### Calculated electron affinity, ionisation energy and band gap of films that contain silicon

Calculated values of electron affinity, ionisation energy and band gap are reported here for 7 films that contain silicon. All calculations used HSE06@PBE as implemented in GPAW. The geometries were taken from a previous relaxation with PBE.

```
crystal,crystal structure,film,electron affinity (eV),ionisation energy (eV),band gap (eV)
SiO2(001),P4_2/mnm,8.1 Å,3.87,8.3,4.40
SiGe2(100),C2/m,"6.0 Å, H-capped",2.84,5.0,2.11
SiC(110),zinc blende,"9.3 Å, H-capped",2.70,5.7,2.99
SiGe(001),Pmma,"5.6 Å, H-capped",3.07,5.6,2.58
SiGe3(11-20),R3m,"6.0 Å, H-capped",3.02,5.0,2.01
MgSiN2(110),I-42d,8.2 Å,2.48,6.2,3.76
Si2Ge(001),C2/m,"10.1 Å, H-capped",3.33,5.3,1.94
```

Crystals with a larger band gap tend to have a higher ionisation energy as well. The tendency does not hold for SiGe2(100) compared with Si2Ge(001). With band gap values of 2.11 eV and 1.94 eV, their ionisation energies are 5.0 eV and 5.3 eV, so the ionisation energy of SiGe2(100) is lower. Mean band gap: 2.16 eV for the 4 crystals that contain germanium, 3.72 eV for the remaining ones.